Calculated lattice parameter a, electronic permittivity and static permittivity of crystals of space group I-4 that contain selenium

This section collects the lattice parameter a, electronic permittivity and static permittivity of 7 crystals of space group I-4 that contain selenium. Every value was obtained from PBE calculations carried out in the unnamed code.

```
crystal     a (Å)  electronic relative permittivity  static relative permittivity
Li2CdSiSe4  5.962                             5.452                           8.7
ZnAl2Se4    5.627                             6.296                           9.2
ZnAlGaSe4   5.620                             6.931                          10.1
AlCuSiSe4   5.519                             7.962                          10.2
ZnAlInSe4   5.642                             7.118                          10.5
ZnGa2Se4    5.629                             7.705                          11.1
K2CdSiSe4   7.540                             4.996                          13.1
```

- The lattice parameter a ranges from 5.519 Å for AlCuSiSe4 to 7.540 Å for K2CdSiSe4.
- The electronic permittivity and the lattice parameter a broadly move in opposite directions. Where the electronic permittivity is higher, the lattice parameter a is usually smaller.
- Comparing ZnAlInSe4 with ZnAl2Se4 shows a departure from the tendency: ZnAlInSe4 has the higher electronic permittivity (7.118 versus 6.296) but the larger lattice parameter a (5.642 Å versus 5.627 Å).
- Separating the table into the 4 crystals that contain aluminium and the rest gives mean values of the lattice parameter a of 5.602 Å and 6.377 Å respectively.